### Tabulated mean nearest-neighbour distance and surface energy of films with (0001) faces

For 7 films with (0001) faces, the mean nearest-neighbour distance and surface energy were calculated with SevenNet-0 in SevenNet. The results are given in the following table.

| crystal | crystal structure | film | mean nearest-neighbour distance (Å) | surface energy (J/m²) |
|---|---|---|---|---|
| TiTa2(0001) | P-3m1 | 14.1 Å | 2.717 | 2.6 |
| TaNb2Ru9(0001) | P-3m1 | 6.7 Å | 2.688 | 2.2 |
| Co2Ni(0001) | CdI2 type | 6.0 Å | 2.484 | 1.8 |
| Ge3N4(0001) | P6_3/m | 6.2 Å | 1.797 | 1.8 |
| Sn3N4(0001) | P6_3/m | 5.2 Å | 2.039 | 1.4 |
| Nb3S4(0001) | P6_3/m | 5.0 Å | 2.401 | 0.8 |
| Ag(0001) | hcp | 9.6 Å | 2.930 | 0.7 |

The values of mean nearest-neighbour distance do not follow those of surface energy in any recognizable pattern here. The highest surface energy in the table belongs to TiTa2(0001) (2.6 J/m²). The lowest belongs to Ag(0001) (0.7 J/m²).